# Density and volume per atom of crystals that contain sulfur

For 14 crystals that contain sulfur, the table reports density and volume per atom as obtained from calculations with PBE. These calculations were carried out in the unnamed plane-wave code. The column of mean atomic masses is derived from the formulas, not from the calculations.

<table>
<tr><th>crystal</th><th>structure</th><th>density (g/cm³)</th><th>volume per atom (Å³)</th><th>mean atomic mass (u)</th></tr>
<tr><td>Be3S</td><td>Cu3Au type</td><td>2.336</td><td>10.5</td><td>14.77</td></tr>
<tr><td>BeS</td><td>P4_12_12</td><td>2.342</td><td>14.6</td><td>20.54</td></tr>
<tr><td>Be3Se2S</td><td>P6_3mc</td><td>3.663</td><td>16.4</td><td>36.17</td></tr>
<tr><td>Be3S5</td><td>P1</td><td>2.326</td><td>16.7</td><td>23.42</td></tr>
<tr><td>FeS2</td><td>Pbca</td><td>3.686</td><td>18.0</td><td>39.99</td></tr>
<tr><td>NaRuS3</td><td>cubic perovskite</td><td>3.535</td><td>20.7</td><td>44.05</td></tr>
<tr><td>Ge2Sb2S</td><td>Cmmm</td><td>5.709</td><td>24.5</td><td>84.17</td></tr>
<tr><td>CsHS</td><td>I4/m</td><td>3.359</td><td>27.4</td><td>55.33</td></tr>
<tr><td>Au2S3</td><td>P6/mmm</td><td>5.696</td><td>28.6</td><td>98.02</td></tr>
<tr><td>In7S</td><td>P-3m1</td><td>5.890</td><td>29.5</td><td>104.47</td></tr>
<tr><td>PbS</td><td>P6_3/mmc</td><td>6.018</td><td>33.0</td><td>119.63</td></tr>
<tr><td>Hg3SI</td><td>P4mm</td><td>6.390</td><td>39.5</td><td>152.15</td></tr>
<tr><td>Bi3Te2S</td><td>P3m1</td><td>6.141</td><td>41.2</td><td>152.37</td></tr>
<tr><td>Bi3Te2S</td><td>P4mm</td><td>5.661</td><td>44.7</td><td>152.37</td></tr>
</table>

In most cases, a larger volume per atom goes with a higher mean atomic mass. Be3S5 runs against this tendency when compared with Be3Se2S. Its volume per atom is larger, with 16.7 Å³ as opposed to 16.4 Å³. Its mean atomic mass, however, is lower, with 23.42 u as opposed to 36.17 u.

Bi3Te2S (P4mm) shows the largest volume per atom in the table, with 44.7 Å³. Be3S lies at the other end, with 10.5 Å³. Crystals that contain beryllium number 4 in this table. Their mean volume per atom is 14.5 Å³, compared with 30.7 Å³ for the others.